Each of the 8 point defects in crystals that contain sodium below was calculated with r2SCAN in VASP 6.6.1, and the table gives the resulting distance to the site's neighbours and density of states near the Fermi level.

| crystal | crystal structure | defect | mean distance to neighbours (Å) | DOS within 0.4 eV of the Fermi level (states/eV per atom) |
|---|---|---|---|---|
| Na2TiCuS4 | P-6m2 | 25% Cl | 2.3753 | 0.31 |
| Na3N | P6/mmm | 25% O | 2.4898 | 0.12 |
| NaCu4S4 | P-3m1 | 6.25% Cl | 2.5403 | 0.36 |
| NaZn4As3 | R-3m | 25% Li | 2.5441 | 0.30 |
| NaAlSi | P4/nmm | Zn-doped, cell of 24 atoms | 2.5510 | 0.22 |
| Na2CdPb | F-43m | Sn-doped, cell of 32 atoms | 3.2770 | 0.22 |
| Na5Li3 | Im-3m | Mg-doped, cell of 32 atoms | 3.3841 | 0.49 |
| NaSn5 | P-42_1m | Cd-doped, cell of 24 atoms | 3.6125 | 0.25 |

Knowing the distance to the site's neighbours of a crystal in this set says little about its density of states near the Fermi level.